Crystals that contain chlorine: band gaps

The following table gathers calculated band gaps for 8 crystals that contain chlorine. The calculations were performed in GPAW at the LDA+SOC level. Structural relaxation had been carried out in advance with PBEsol. The mean atomic mass depends only on the formula and is therefore not a calculated quantity.

\begin{tabular}{lrrr}
\hline
crystal & structure & band gap (eV) & mean atomic mass (u) \\
\hline
Rb2PdCl6 & Fm-3m & 1.1 & 54 \\
CsRbPdCl6 & F-43m & 1.2 & 60 \\
Cs2PdCl6 & Fm-3m & 1.3 & 65 \\
InCl & Cmcm & 0.7 & 75 \\
CsCl & P6\_3/mmc & 4.3 & 84 \\
CsCl & zinc blende & 4.1 & 84 \\
CsCl & rock salt & 4.5 & 84 \\
CsCl & CsCl type & 5.0 & 84 \\
\hline
\end{tabular}

The extremes of band gap are found in CsCl (CsCl type) (5.0 eV) and InCl (0.7 eV). On the whole, crystals with a larger band gap also have a higher mean atomic mass, though the tendency is not without exceptions. Compare CsRbPdCl6 with InCl: the band gap is larger for CsRbPdCl6 (1.2 eV, against 0.7 eV), whereas the mean atomic mass is lower (60 u, against 75 u). Averaged over the 3 crystals that contain palladium, the band gap is 1.2 eV, compared with 3.7 eV for the others.